Computed maximum shift of a host atom and maximum gap near the Fermi level of point defects in crystals that contain aluminium

For 7 point defects in crystals that contain aluminium, the maximum shift of a host atom and maximum gap near the Fermi level given below were calculated with PBE using GPAW.

```
crystal,crystal structure,defect,max. shift of a host atom (Å),max. gap near the Fermi level (eV)
AlGa5Se6,–,"Se-on-Ga antisite (site 3 of 3), sheet, cell of 36 atoms",0.67,0.70
AlInAsP,R3m,"Al vacancy, cell of 27 atoms",0.61,0.75
Ca4Al6O13,I-43m,"Ca vacancy, cell of 45 atoms",0.59,3.94
ScAlN2,P-4m2,"Sc vacancy, cell of 31 atoms",0.24,1.62
Al3InP4,Amm2,"P-on-In antisite, cell of 32 atoms",0.18,0.62
AlIn3P4,P-43m,"P-on-In antisite, cell of 32 atoms",0.10,0.51
AlAs,zinc blende,"Li interstitial, cell of 55 atoms",0.06,1.45
```

No clear link between maximum gap near the Fermi level and maximum shift of a host atom can be seen in these values.